## Calculated values of maximum gap near the Fermi level and maximum atomic spin moment for point defects in crystals that contain indium

The following table reports calculated maximum gap near the Fermi level and maximum atomic spin moment for 6 point defects in crystals that contain indium, obtained with revPBE in GPAW 26.7.0. Prior to these calculations, the crystal structures were relaxed with PBE.

| crystal | crystal structure | defect | max. gap near the Fermi level (eV) | max. spin moment of an atom (μB) |
|---|---|---|---|---|
| GaInAg2S4 | I-4 | Ag-on-Ga antisite, cell of 32 atoms | 0.6 | 0.001 |
| Al4GaInN6 | P3m1 | Hg-doped, cell of 36 atoms | 1.4 | 0.076 |
| AlInP2 | P-4m2 | Pb-doped, cell of 32 atoms | 0.7 | 0.096 |
| InHO2 | Pmn2_1 | Zn-doped, cell of 32 atoms | 1.7 | 0.108 |
| AlGaIn2O6 | R3 | Hg-doped, cell of 40 atoms | 0.9 | 0.164 |
| InCuO2 | R-3m | Co-doped, cell of 28 atoms | 0.3 | 2.795 |

Among the crystals considered, Zn-doped InHO2 has the largest maximum gap near the Fermi level (1.7 eV), whereas Co-doped InCuO2 has the smallest maximum gap near the Fermi level (0.3 eV). Within this set, the maximum gap near the Fermi level and the maximum atomic spin moment show no clear relation to each other.